This screening covered 9 crystals that contain beryllium. Their formation energy, band gap and effective electron mass were computed with PBEsol in Quantum ESPRESSO and are collected in the table. Keep in mind that the mean atomic mass is taken from the formula and is not an output of the calculations.

```
crystal            formation energy (eV/atom)  band gap (eV)  mean atomic mass (u)  electron mass (mₑ)
Ca2BeF6 (Immm)                         -3.388            5.9                 22.57                0.60
BeWO4 (F-43m)                          -2.351            4.7                 42.81                2.90
Mg2ZnBe2O5 (Imm2)                      -2.393            3.0                 21.20                0.40
Zn2BeS3 (Imm2)                         -0.906            2.9                 39.33                0.23
MgBe3Te4 (P-43m)                       -0.402            1.9                 70.22                0.40
ZnBeTe2 (P3m1)                         -0.336            1.6                 82.40                0.34
Be2HgS3 (P3m1)                         -0.674            1.1                 52.47                0.23
BeSiCO (Amm2)                          -0.994            0.6                 16.28                0.30
BeCdNCl (P3m1)                         -0.331            0.5                 42.72                0.20
```

- Crystals with a larger effective electron mass tend to have a larger band gap as well, though not without exceptions.
- The trend has exceptions. ZnBeTe2 has a larger effective electron mass than Zn2BeS3 (0.34 mₑ against 0.23 mₑ), yet its band gap, 1.6 eV, is smaller than that of Zn2BeS3, 2.9 eV.
- The effective electron mass ranges from 0.20 mₑ for BeCdNCl to 2.90 mₑ for BeWO4.